# Electron affinity and band gap of films that contain antimony

For 12 films that contain antimony, the table gives the electron affinity and band gap. These values come from calculations with LAK, carried out in VASP 6.6.1. The geometry of each crystal comes from an earlier relaxation with PBE.

```
crystal             crystal structure                    film  electron affinity (eV)  band gap (eV)
Al2SbAs(11-20)                    R3m                   6.3 Å                     4.8          0.423
BiSb(11-20)                       R3m                   6.7 Å                     4.2          0.443
Al2GaSb2As(11-20)                P3m1                   6.4 Å                     4.7          0.474
In2BiSb(11-20)                    R3m                   9.5 Å                     3.9          0.605
Al5B5Sb2As8(11-20)                  –  9 Å, Sb at the surface                     4.2          0.768
InSb(10-10)                  wurtzite                  12.1 Å                     3.9          0.818
ZnSb(100)                        Pbca                   9.4 Å                     3.8          1.123
LaSbSe2O(100)                  P4/nmm                   8.1 Å                     4.1          1.142
In5Sb3As2(100)                  I-4m2                   4.6 Å                     3.8          1.155
Al5SbAs3P(11-20)                  R3m                   8.2 Å                     4.0          1.377
AlSb(110)                 zinc blende                   4.4 Å                     3.6          1.732
Al2SbP(11-20)                     R3m                   4.1 Å                     3.5          2.225
```

- The largest electron affinity in the table belongs to Al2SbAs(11-20), at 4.8 eV, and the smallest to Al2SbP(11-20), at 3.5 eV.
- If we compare the band gap with the electron affinity, the one generally rises as the other falls, though not in every case.
- One exception is Al5SbAs3P(11-20) compared with ZnSb(100). Although the band gap of Al5SbAs3P(11-20) is larger, at 1.377 eV against 1.123 eV, its electron affinity of 4.0 eV is larger than the 3.8 eV of ZnSb(100).